Point defects in crystals that contain zinc and their change in volume per atom and distance to the site's neighbours

For 11 point defects in crystals that contain zinc, we calculated the change in volume per atom and distance to the site's neighbours with PET-MAD-S 1.6, running UPET 0.3.1. Here is what came out.

```
crystal      crystal structure                                                                defect  change in volume (%)  mean distance to neighbours (Å)
Mg3ZnO4                   Pmmm                                                              16.7% In                  8.90                            2.273
Zn2TeSe                     P2                                             I-doped, cell of 24 atoms                  1.07                            2.989
ZnTe                    P6_222                                                              16.7% Bi                  0.78                            2.759
ZnIn2Se4                   I-4  Al-doped, +0.75% biaxial strain in the (001) plane, cell of 35 atoms                  0.48                            2.419
Zn2SeS                    P3m1                                                              5.56% Al                  0.47                            2.338
MgZn3Se3S                   Pm                                            Ga-doped, cell of 32 atoms                  0.42                            2.450
TaZnB4                    Pmmm                                                               6.25% C                 −0.01                            1.645
Zn3CdTe2Se2                 Pm                                             P-doped, cell of 32 atoms                 −0.83                            2.359
ZnCuSe2                    R3m                                                               7.14% P                 −1.21                            2.277
ZnCd2Te3                  Imm2                                                              6.67% As                 −1.66                            2.502
Zn2CdSb2P4               P-42m                                            Cu-doped, cell of 36 atoms                 −1.79                            2.554
```

Of the crystals in the table, Mg3ZnO4 with 16.7% In has the largest change in volume per atom, at 8.90 %, and Cu-doped Zn2CdSb2P4 the smallest, at −1.79 %. Across these crystals, the change in volume per atom does not follow the distance to the site's neighbours in any obvious direction. The distance to the site's neighbours barely separates Mg3ZnO4 with 16.7% In from ZnCuSe2 with 7.14% P, at 2.273 Å and 2.277 Å, while the change in volume per atom does, at 8.90 % and −1.21 %. Averaged over the 3 crystals that contain cadmium, the change in volume per atom is −1.43 %. The other crystals average 1.36 %.